**Calculated minimum direct gap, electron affinity and ionisation energy of films that contain silicon**

All values in the table were calculated with HSE06@PBE using GPAW 26.7.0. They cover the minimum direct gap, electron affinity and ionisation energy of 11 films that contain silicon. The structures used here come from an earlier relaxation with PBEsol.

| crystal | crystal structure | film | minimum direct gap (eV) | electron affinity (eV) | ionisation energy (eV) |
|---|---|---|---|---|---|
| SrCaSi(010) | Pnma | 9.8 Å | 0.717 | 2.3 | 3.029 |
| BaSiN2(001) | Cmce | 3.8 Å | 2.402 | 1.3 | 3.659 |
| Li2CdSiO4(100) | C2/m | 14.4 Å | 3.415 | 0.8 | 3.971 |
| SiGe3(10-10) | P6_3mc | 10.3 Å, H-capped | 1.433 | 3.3 | 4.748 |
| Si3Ge2Sn(010) | Imm2 | 8.1 Å, H-capped | 1.526 | 3.2 | 4.757 |
| Si3Ge(100) | Pmn2_1 | 11.6 Å, H-capped | 1.567 | 3.3 | 4.917 |
| SiSn(11-20) | P3m1 | 6.4 Å, H-capped | 2.036 | 3.0 | 5.064 |
| MgSiAs2(110) | I-42d | 6.3 Å | 0.941 | 4.5 | 5.466 |
| SiC(110) | zinc blende | 13.9 Å, H-capped | 2.676 | 3.1 | 5.678 |
| Si3N4(0001) | – | 7 Å, N at the surface | 3.345 | 3.3 | 6.684 |
| SiO2(100) | P4_32_12 | 12.6 Å | 4.392 | 3.8 | 8.185 |

Crystals with a larger electron affinity tend to have a higher ionisation energy as well. Compare SiGe3(10-10) and SiSn(11-20): electron affinity 3.3 eV and 3.0 eV, ionisation energy 4.748 eV and 5.064 eV. Despite the larger electron affinity, SiGe3(10-10) has the lower ionisation energy.